Mean nearest-neighbour distance and band gap of films that contain gallium

For 12 films that contain gallium, the mean nearest-neighbour distance and band gap were calculated with PBE, using VASP. The values are given in the table below.

```
crystal,crystal structure,film,mean nearest-neighbour distance (Å),band gap (eV)
Al2Ga3Sb5(11-20),R3m,8.8 Å,2.6827,0.708
GaAlN2(010),Cm,7.9 Å,1.8713,2.071
AlGa5N6(10-10),P31m,9.6 Å,1.9007,1.896
AlGaIn2Sb4(010),Cm,9.1 Å,2.7335,0.782
AlGaIn2As4(010),Cm,8.4 Å,2.5214,1.077
ScGa(110),CsCl type,14.2 Å,2.9062,0.000
GaCo2As(001),P2_1,4.7 Å,2.3525,0.000
GaHg(001),P2_13,5.7 Å,2.8300,0.000
Ga5As3P2(11-20),R3m,4.0 Å,2.3648,1.683
Ga4As3P(010),Cm,10.1 Å,2.4209,0.883
Ga2InP3(110),Cmc2_1,3.9 Å,2.3455,2.123
AlGa2P3(11-20),P3m1,3.9 Å,2.3033,2.017
```

For most entries, a larger band gap is accompanied by a smaller mean nearest-neighbour distance. AlGaIn2Sb4(010) and GaCo2As(001) run against this tendency. Although AlGaIn2Sb4(010) has the larger band gap (0.782 eV, compared with 0.000 eV for GaCo2As(001)), its mean nearest-neighbour distance of 2.7335 Å is larger than the 2.3525 Å of GaCo2As(001). ScGa(110) is found to have the largest mean nearest-neighbour distance in the table (2.9062 Å), while GaAlN2(010) has the smallest (1.8713 Å).